Distance to the site's neighbours and change in volume per atom: point defects in crystals that contain indium

Here are 8 point defects in crystals that contain indium. The distance to the site's neighbours and change in volume per atom in each row come from vdW-DF3-opt2 calculations run in Quantum ESPRESSO 7.5.

| crystal | crystal structure | defect | mean distance to neighbours (Å) | change in volume (%) |
|---|---|---|---|---|
| InSb | zinc blende | Na-doped, cell of 32 atoms | 2.908 | 0.487 |
| CuInS2 | I-42d | Cl-doped, cell of 32 atoms | 2.718 | 2.020 |
| InSe | R3m | Ga-doped, cell of 28 atoms | 2.684 | −0.608 |
| InAs | zinc blende | Au-doped, cell of 32 atoms | 2.527 | −1.033 |
| AlInP2 | I-42d | Zn-doped, cell of 32 atoms | 2.395 | −1.548 |
| Sc3InN | Pm-3m | C-doped, cell of 40 atoms | 2.232 | 0.695 |
| In2CdO4 | spinel | 12.5% Ga | 2.049 | −2.307 |
| In2Ge2O7 | C2/m | Si-doped, cell of 33 atoms | 1.648 | −2.050 |

Crystals with a larger distance to the site's neighbours mostly have a larger change in volume per atom too. C-doped Sc3InN and Ga-doped InSe are one counterexample. The distance to the site's neighbours of Ga-doped InSe (2.684 Å) is larger than that of C-doped Sc3InN (2.232 Å), but the change in volume per atom of Ga-doped InSe (−0.608 %) is smaller than that of C-doped Sc3InN (0.695 %). Cl-doped CuInS2 and Ga-doped InSe have nearly the same distance to the site's neighbours, 2.718 Å and 2.684 Å, but clearly different changes in volume per atom: 2.020 % against −0.608 %. The change in volume per atom ranges from −2.307 % for In2CdO4 with 12.5% Ga up to 2.020 % for Cl-doped CuInS2.